### Computed band gap and lattice parameter a of selected crystals with the zinc-blende structure

For each of 10 crystals with the zinc-blende structure, the table records the band gap and lattice parameter a as calculated with mBEEF in VASP.

```
crystal  band gap (eV)  a (Å)
TaGe               0.0   5.76
HgSe               0.0   6.19
BP                 1.6   4.52
ZnTe               1.6   6.16
GeSn               0.0   6.13
TaC                0.0   4.79
PdGe               0.0   5.57
CdSe               1.2   6.17
ZnSe               1.9   5.73
TaSn               0.0   6.23
```

Of the crystals listed, TaSn has the largest lattice parameter a, at 6.23 Å, and BP the smallest, at 4.52 Å. Sorting the crystals by lattice parameter a leaves the band gap without any clear pattern. Descending a group in one element gives the series ZnSe 5.73 Å, CdSe 6.17 Å, HgSe 6.19 Å, and the lattice parameter a rises at every step. With a lattice parameter a of 6.19 Å, HgSe nearly matches CdSe (6.17 Å). Its band gap of 0.0 eV, however, is clearly different from the 1.2 eV of CdSe.